Crystals with the rock-salt structure compared by minimum direct gaps

For 7 crystals with the rock-salt structure, minimum direct gaps were calculated with G0W0@PBE in VASP and are tabulated below. All crystal structures had been relaxed with LDA prior to these calculations. Unlike the other columns, the mean atomic mass is fixed by the formula alone.

| crystal | mean atomic mass (u) | minimum direct gap (eV) |
|---|---|---|
| CaO | 28 | 6.36 |
| SrO | 52 | 4.97 |
| CaSe | 60 | 4.59 |
| SrSe | 83 | 4.02 |
| CaTe | 84 | 3.91 |
| BaSe | 108 | 3.32 |
| BaO | 77 | 3.09 |

Mean atomic mass and minimum direct gap tend to move in opposite directions across the table. An exception is CaTe: its mean atomic mass is higher than that of BaO (84 u against 77 u), yet its minimum direct gap is larger (3.91 eV against 3.09 eV). With only one element changing down its group, the minimum direct gap declines throughout: CaO 6.36 eV, SrO 4.97 eV, BaO 3.09 eV.